In this section we turn to 8 crystals of space group P4/nmm, whose volume per atom, density of states near the Fermi level and net spin moment per atom were calculated with PBEsol using VASP 6.6.1 and are set out in the table below.

| crystal | volume per atom (Å³) | DOS within 0.2 eV of the Fermi level (states/eV per atom) | net moment per atom (μB) |
|---|---|---|---|
| CrWAsO | 16.93 | 0.290 | 0.000 |
| MnAlSn | 16.86 | 0.589 | 0.656 |
| SrMnPb2 | 28.14 | 0.718 | 0.000 |
| FeCo | 10.80 | 0.798 | 1.976 |
| FeNi | 10.72 | 0.943 | 1.464 |
| VAu | 15.03 | 1.151 | 0.205 |
| CsFeSb | 36.49 | 1.182 | 0.000 |
| CoNiPt | 12.09 | 1.236 | 0.886 |

Comparing the net spin moment per atom with the volume per atom, one finds that a larger net spin moment per atom goes with a smaller volume per atom in most of the table. The tendency does not hold everywhere. Compared with VAu, MnAlSn has the larger net spin moment per atom (0.656 μB against 0.205 μB) but a volume per atom that is larger, 16.86 Å³ against 15.03 Å³. The largest volume per atom in the table belongs to CsFeSb and the smallest to FeNi, the two values being 36.49 Å³ and 10.72 Å³.